### Calculated values of minimum direct gaps for a set of crystals that contain hafnium

For this table we calculated the minimum direct gaps of 9 crystals that contain hafnium, using LDA+U as implemented in VASP. The geometries going into these calculations come from a prior relaxation with PBEsol. The mean atomic mass is not a calculated result. It follows directly from the formula.

```
crystal             minimum direct gap (eV)  mean atomic mass (u)
HfZnO3 (R3c)                          3.792                 58.37
BaSrHf2O6 (Fm-3m)                     3.540                 67.79
BaHf2PbO6 (P4/mmm)                    3.485                 79.75
SrCaHfTiO6 (Pmm2)                     3.135                 45.00
SrHfTiPbO6 (Pmm2)                     3.122                 61.72
Sr2HfTiO6 (I4/m)                      3.012                 49.76
ZrHf2Pb3O9 (Cm)                       2.954                 80.92
SrHfTiSnO6 (Pmm2)                     2.913                 52.87
BaSrHfTiO6 (Pmm2)                     2.800                 54.73
```

The mean atomic mass does not follow the minimum direct gap in any obvious pattern within this set.